### Electron affinity and ionisation energy of films that contain tin

For 10 films that contain tin, electron affinity and ionisation energy were calculated with optB86b-vdW, using VASP. The results are collected below. All structures were taken from an earlier relaxation with PBEsol.

| crystal | crystal structure | film | electron affinity (eV) | ionisation energy (eV) |
|---|---|---|---|---|
| Si2Ge3Sn(100) | I-4m2 | 6.1 Å, H-capped | 3.560 | 4.59 |
| GeSnTe2(010) | Cm | 8.6 Å | 4.151 | 4.60 |
| Mg2SnS3(010) | Immm | 11.0 Å | 2.822 | 4.60 |
| SiGeSn(11-20) | P3m1 | 8.3 Å, H-capped | 3.660 | 4.67 |
| SiGeSn2(11-20) | R3m | 8.6 Å, H-capped | 3.699 | 4.69 |
| Ge2SnTe2Se(010) | Cm | 6.3 Å | 4.417 | 4.72 |
| Be5Sn5Sb6As4(110) | – | 11 Å, As at the surface | 4.774 | 4.81 |
| Be5Sn5Sb6P4(110) | – | 11 Å, P at the surface | 4.849 | 4.90 |
| Sn2SeS(11-20) | R-3m | 4.1 Å | 3.749 | 4.97 |
| SnGeSiC(11-20) | R3m | 3.7 Å | 4.188 | 5.02 |

For most crystals, the higher the ionisation energy, the larger the electron affinity. Sn2SeS(11-20) and Ge2SnTe2Se(010) go against this. Sn2SeS(11-20) has the higher ionisation energy (4.97 eV against 4.72 eV), yet its electron affinity, 3.749 eV, is smaller than that of Ge2SnTe2Se(010), 4.417 eV. Be5Sn5Sb6P4(110) has the largest electron affinity in the table (4.849 eV), and Mg2SnS3(010) has the smallest electron affinity (2.822 eV).